# Crystals of space group Pmmm: lattice parameter b and density

Here we compare 8 crystals of space group Pmmm. For each, the table gives the lattice parameter b and density. These were calculated with rigid-ion Morse, using LAMMPS 22 Jul 2025.

| crystal | b (Å) | density (g/cm³) |
|---|---|---|
| Mg3ZnO4 | 4.2229 | 4.46 |
| TiSi3O8 | 6.0947 | 4.06 |
| TiSiO4 | 6.2344 | 4.12 |
| SnSiO4 | 6.3360 | 5.74 |
| TiGeO4 | 6.3653 | 5.15 |
| SiSn3O8 | 6.4803 | 6.41 |
| GeSn3O8 | 6.5709 | 6.81 |
| TiSnO4 | 6.5888 | 5.68 |

Crystals with a larger lattice parameter b mostly have a higher density as well. This is a tendency, not a strict rule. TiSnO4 and SiSn3O8 do not fit the tendency. TiSnO4 has a larger lattice parameter b (6.5888 Å, against 6.4803 Å for SiSn3O8). Its density is lower all the same (5.68 g/cm³, against 6.41 g/cm³). The range of the lattice parameter b runs from 4.2229 Å for Mg3ZnO4 to 6.5888 Å for TiSnO4. Split the table into two groups. The 4 crystals that contain tin average 6.4940 Å in lattice parameter b. The rest average 5.7293 Å. The series TiSiO4 6.2344 Å, TiGeO4 6.3653 Å, TiSnO4 6.5888 Å replaces one element by the next one down its group. The lattice parameter b goes up every time.